**Computed band gap and mean nearest-neighbour distance of crystals that contain gallium**

We calculated band gap and mean nearest-neighbour distance for 13 crystals that contain gallium. The method was vdW-DF3-opt1. The program was Quantum ESPRESSO. The results are listed below. Mean atomic masses were not calculated by the method. They are taken from the formula.

```
crystal,structure,mean atomic mass (u),band gap (eV),mean nearest-neighbour distance (Å)
AlGa3Bi3As,Pmm2,117,0.000,2.6506
GaIn6Sb7,R3,115,0.000,2.7669
AlGa3Bi3P,Pmm2,112,0.000,2.6221
AlGa3Bi3N,Pmm2,110,0.000,2.4902
GaInSbAs,Pmc2_1,95,0.000,2.5847
Al3GaOs2,C2,89,0.417,2.5839
GaSe,R3m,74,0.665,2.4507
GaInAsP,Pmc2_1,73,0.294,2.4348
GaAs,zinc blende,72,0.360,2.4477
GaCu7,Fm-3m,64,0.000,2.5467
AlGaIn2O6,P-6m2,42,1.757,1.9668
ZnGaNO,Pmc2_1,41,1.187,1.9208
Ga2O3,C2/m,37,2.136,1.8722
```

The mean nearest-neighbour distance ranges from 1.8722 Å for Ga2O3 to 2.7669 Å for GaIn6Sb7. The mean atomic masses mostly follow the mean nearest-neighbour distances. A crystal with a larger mean nearest-neighbour distance usually has a higher mean atomic mass. Al3GaOs2 and AlGa3Bi3N run against this tendency. The mean nearest-neighbour distance of Al3GaOs2 is larger, at 2.5839 Å against 2.4902 Å. Yet its mean atomic mass is lower, at 89 u against 110 u.